Calculated densities across crystals that contain silicon

Calculations with PBEsol in VASP 6.6.1 supply the densities of 9 crystals that contain silicon, which the following table sets side by side. The mean atomic mass is simple arithmetic on the formula, not an output of the calculations.

<table>
<tr><th>crystal</th><th>structure</th><th>mean atomic mass (u)</th><th>density (g/cm³)</th></tr>
<tr><td>TaSi</td><td>Pnma</td><td>104.5</td><td>11.525</td></tr>
<tr><td>Fe6SiSn</td><td>R-3m</td><td>60.2</td><td>8.541</td></tr>
<tr><td>Zr3Ru2MoSi3</td><td>Amm2</td><td>72.9</td><td>7.660</td></tr>
<tr><td>LaNi2Si2</td><td>I4/mmm</td><td>62.5</td><td>6.539</td></tr>
<tr><td>Zr2SiPbO8</td><td>I-4m2</td><td>45.5</td><td>6.074</td></tr>
<tr><td>SiGe2SnO8</td><td>C2/m</td><td>35.0</td><td>6.029</td></tr>
<tr><td>Si10Ge5Pb</td><td>P1</td><td>53.2</td><td>4.055</td></tr>
<tr><td>BaAl2Si2</td><td>I4/mmm</td><td>49.5</td><td>3.865</td></tr>
<tr><td>Si3Ge</td><td>Pmc2_1</td><td>39.2</td><td>3.160</td></tr>
</table>

Crystals with a higher density mostly have a higher mean atomic mass as well. The trend does not hold for Zr2SiPbO8 and Si10Ge5Pb. The density of Zr2SiPbO8 (6.074 g/cm³) exceeds that of Si10Ge5Pb (4.055 g/cm³), while the mean atomic mass of Zr2SiPbO8 (45.5 u) is lower than the 53.2 u of Si10Ge5Pb. Si10Ge5Pb has the heavier atoms, yet it is the less dense of the two. The reason is that its atoms take up more room, with a volume per atom of 21.79 Å³ against 12.43 Å³ for Zr2SiPbO8, and density is mean atomic mass divided by volume per atom. The mean density reaches 4.415 g/cm³ in the 3 crystals that contain germanium and 7.367 g/cm³ in the remaining crystals.